The table below lists the band gap, density and lattice parameter a of 18 crystals with the zinc-blende structure, calculated with rSCAN in GPAW. The mean atomic mass is included for comparison. It follows from the formula and was not calculated.

| crystal | band gap (eV) | density (g/cm³) | mean atomic mass (u) | a (Å) |
|---|---|---|---|---|
| InN | 0.0 | 6.892 | 64.41 | 4.989 |
| GePb | 0.0 | 7.291 | 139.91 | 6.341 |
| MgO | 4.3 | 2.820 | 20.15 | 4.562 |
| TiC | 0.7 | 3.803 | 29.94 | 4.711 |
| SiSn | 0.8 | 4.493 | 73.40 | 6.010 |
| AgBr | 1.5 | 5.100 | 93.89 | 6.253 |
| BeS | 3.6 | 2.364 | 20.54 | 4.869 |
| HgTe | 0.0 | 7.633 | 164.09 | 6.585 |
| NiO | 0.0 | 5.663 | 37.35 | 4.441 |
| CdO | 0.0 | 6.566 | 64.20 | 5.065 |
| GeSn | 0.0 | 5.540 | 95.67 | 6.122 |
| SnC | 1.1 | 6.799 | 65.36 | 5.036 |
| HfC | 0.6 | 9.962 | 95.25 | 5.027 |
| GaBi | 0.0 | 7.236 | 139.35 | 6.348 |
| CuO | 0.0 | 5.897 | 39.77 | 4.475 |
| BiTe | 0.0 | 5.998 | 168.29 | 7.197 |
| AgCl | 1.6 | 4.434 | 71.66 | 5.988 |
| CdS | 1.5 | 4.759 | 72.23 | 5.864 |

The mean atomic mass and the lattice parameter a tend to rise together: a higher mean atomic mass usually comes with a larger lattice parameter a. For HfC (mean atomic mass 95.25 u, lattice parameter a 5.027 Å) and AgCl (mean atomic mass 71.66 u, lattice parameter a 5.988 Å), the tendency fails: the higher mean atomic mass belongs to HfC, yet its lattice parameter a is smaller. The tendency is broken again by CuO and BeS. With 39.77 u, the mean atomic mass of CuO is higher than the 20.54 u of BeS, whereas its lattice parameter a is smaller, at 4.475 Å compared with 4.869 Å. For the 4 crystals in the table that contain oxygen, the mean lattice parameter a comes to 4.636 Å. The remaining crystals have a mean of 5.810 Å.